We now look at 7 films that contain gallium. Their ionisation energy, minimum direct gap and electron affinity, as given below, come from RPBE+D3 calculations carried out in GPAW. The crystal structures used here had been relaxed beforehand with PBE.

| crystal | crystal structure | film | ionisation energy (eV) | minimum direct gap (eV) | electron affinity (eV) |
|---|---|---|---|---|---|
| GaInAsN(11-20) | P3m1 | 5.6 Å | 4.606 | 0.705 | 4.33 |
| Ga5Sb2As2P(100) | Imm2 | 8.3 Å | 4.785 | 1.057 | 3.75 |
| AlGaInP3(11-20) | P3m1 | 8.0 Å | 5.427 | 1.694 | 3.93 |
| Al2GaAs2P(010) | Imm2 | 12.0 Å | 5.213 | 1.726 | 4.04 |
| Ga2O3(100) | – | 12 Å, Ga at the surface | 6.866 | 2.091 | 4.78 |
| Al2GaAsP2(010) | Imm2 | 3.9 Å | 5.391 | 2.172 | 3.41 |
| AlGa3O6(100) | – | 12 Å, Al at the surface | 6.610 | 2.453 | 4.16 |

There is a general tendency for the ionisation energy to be higher in crystals whose minimum direct gap is larger. Compare Al2GaAs2P(010) with AlGaInP3(11-20). Although the minimum direct gap of Al2GaAs2P(010) (1.726 eV) is larger than that of AlGaInP3(11-20) (1.694 eV), the ionisation energy of Al2GaAs2P(010) (5.213 eV) is lower than that of AlGaInP3(11-20) (5.427 eV). The largest minimum direct gap in the table belongs to AlGa3O6(100) (2.453 eV). The smallest minimum direct gap belongs to GaInAsN(11-20) (0.705 eV). The 4 crystals that contain aluminium have a mean minimum direct gap of 2.011 eV, while the others have a mean of 1.284 eV.